The table lists volume per atom, band gap, formation energy and density for 8 crystals of space group Cmcm that contain oxygen, all calculated at the r2SCAN level with the unnamed code.

\begin{tabular}{lrrrr}
\hline
crystal & volume per atom (Å³) & band gap (eV) & formation energy (eV/atom) & density (g/cm³) \\
\hline
SrBiIO2 & 23.3 & 3.3 & -2.0680 & 6.49 \\
SrSnO3 & 13.2 & 3.1 & -2.4157 & 6.38 \\
BiPO4 & 13.4 & 4.4 & -2.0862 & 6.26 \\
Ba2SrO3 & 19.3 & 3.1 & -2.7767 & 5.88 \\
SrNiSO2 & 15.1 & 0.3 & -1.5270 & 4.62 \\
Ti2AlO5 & 10.8 & 0.0 & -3.2474 & 3.90 \\
SrO2 & 17.4 & 3.0 & -2.0393 & 3.81 \\
Al4O5 & 10.2 & 1.4 & -2.7924 & 3.39 \\
\hline
\end{tabular}

Between Ti2AlO5 (0.0 eV) and BiPO4 (4.4 eV) lies the whole spread of band gap in this table. Broadly, where the band gap is larger, the density is higher too. SrO2 and SrNiSO2 go against this: SrO2 has the larger band gap (3.0 eV against 0.3 eV), yet its density is lower, 3.81 g/cm³ against 4.62 g/cm³.